I calculated the minimum direct gaps of 13 crystals that contain tin with mBJ, using VASP, and put the results in the table below. Before these calculations, the geometries had already been relaxed with PBE. The mean atomic mass isn't a calculated result. It follows directly from the formula.

```
crystal           minimum direct gap (eV)  mean atomic mass (u)
GeSnTe2 (R-3m)                        0.4                   112
ZrHfNi2Sn2 (R3m)                      0.9                   104
Si2SnSe6 (C2)                         1.4                    72
TiSnPb2O6 (P4mm)                      3.4                    68
HfSn3S8 (R-3m)                        1.6                    66
Hf3SnO8 (Pmm2)                        4.1                    65
Zr3Sn3N8 (R-3m)                       2.7                    53
SiSnS4 (Fmm2)                         2.7                    46
CaSnF4 (P2_1)                         5.1                    39
SnSiO4 (P-42_1m)                      3.2                    35
Ca2TiSnO6 (Pmm2)                      4.1                    34
Si2GeSnO8 (Pm)                        3.7                    31
SnS2O6 (Pa-3)                         3.9                    31
```

I see a tendency for a higher mean atomic mass to come with a smaller minimum direct gap, with a few entries that don't follow it. One case that doesn't fit is Hf3SnO8 compared with SnSiO4. The mean atomic mass of Hf3SnO8 is 65 u and that of SnSiO4 is 35 u, but the minimum direct gap of Hf3SnO8 (4.1 eV) is larger than the 3.2 eV of SnSiO4. The mean atomic mass of HfSn3S8 (66 u) is very close to that of Hf3SnO8 (65 u). Their minimum direct gap is not: I get 1.6 eV and 4.1 eV.